## Calculated formation energy, mean nearest-neighbour distance and density for crystals that contain nickel

Calculated formation energy, mean nearest-neighbour distance and density for 15 crystals that contain nickel are tabulated here. Method: PBE, program: CP2K 2026.2. The mean atomic mass is not a calculated result. It follows from the formula.

```
crystal               formation energy (eV/atom)  mean nearest-neighbour distance (Å)  density (g/cm³)  mean atomic mass (u)
Ba2NiWO6 (Fm-3m)                         -2.3523                                 2.15              7.5                 61.32
CoNiO2 (R-3m)                            -0.8525                                 1.85              6.3                 37.41
Al3NiPt (P3m1)                           -0.7835                                 2.49              7.3                 66.94
Ti2Ni3PdSi2 (Pmm2)                       -0.5870                                 2.53              7.0                 54.30
Al8Ni2Cu4IrRu (Immm)                     -0.4693                                 2.55              7.0                 55.04
Ni3PdSi3Ge (Pm)                          -0.4072                                 2.35              6.8                 54.92
Co2NiRuSi8 (R3m)                         -0.3341                                 2.32              5.1                 41.86
Al2Ni (CdI2 type)                        -0.3077                                 2.48              4.5                 37.55
Co2Ni2SiGe (Pm)                          -0.2970                                 2.33              8.2                 55.99
In2Ni3Au (P-6m2)                         -0.1071                                 2.61              9.7                100.45
Ni4W (I4/m)                              -0.1055                                 2.54             11.9                 83.72
Ni3Pt (Cu3Au type)                       -0.0780                                 2.59             12.5                 92.79
NiPtRh2Pb8 (P422)                        -0.0006                                 2.94             12.5                176.43
Ni3Ir (Cu3Au type)                        0.0467                                 2.56             12.9                 92.07
TaNiSi2Ge2 (F222)                         0.0511                                 2.70              8.2                 73.51
```

The mean nearest-neighbour distance is largest for NiPtRh2Pb8 and smallest for CoNiO2, at 2.94 Å and 1.85 Å. As a rule, though not without exceptions, a crystal with a higher mean atomic mass also has a larger mean nearest-neighbour distance. The comparison between Ba2NiWO6 and Ti2Ni3PdSi2 breaks the pattern. The mean atomic mass is 61.32 u for Ba2NiWO6 and 54.30 u for Ti2Ni3PdSi2, but the mean nearest-neighbour distance of Ba2NiWO6, 2.15 Å, is smaller than the 2.53 Å found for Ti2Ni3PdSi2. For CoNiO2 and Al2Ni the mean atomic mass is close, 37.41 u against 37.55 u, while the mean nearest-neighbour distance clearly differs, 1.85 Å against 2.48 Å.

With PBE, volumes usually come out slightly too large and densities slightly too small.